## Crystals of three elements: formation energy and band gap

We have now calculated the formation energy and band gap for 9 crystals of three elements, using PBE+D3(BJ) in Quantum ESPRESSO 7.5, and the results are collected in the table. The mean atomic mass in the table follows from the formula alone, so no calculation was needed for it.

```
crystal	formation energy (eV/atom)	mean atomic mass (u)	band gap (eV)
AlB5Sb6 (P-6m2)	0.9644	68	0.00
AlP2N3 (P3m1)	-0.1419	22	0.00
Sb4Te5Se (P2/m)	-0.1488	120	0.00
In2Bi2Te3 (R-3m)	-0.1996	147	0.00
B4AsN3 (Pmm2)	-0.2155	20	0.00
Mg3CuCl8 (P2/m)	-1.6242	35	0.00
HgSnF6 (P4/mmm)	-1.9046	54	0.00
AlHO2 (Pnma)	-2.3476	15	5.86
LiLaO2 (P4/mmm)	-2.7903	44	0.96
```

On the whole, the band gap goes down as the formation energy goes up, although some crystals may not fit the trend. AlHO2 and LiLaO2 go against this. The formation energy of AlHO2 is higher (-2.3476 eV/atom versus -2.7903 eV/atom), but its band gap, 5.86 eV, is larger than the 0.96 eV of LiLaO2. The PBE+D3(BJ) band gaps should be read as on the small side, since they are usually below measured ones.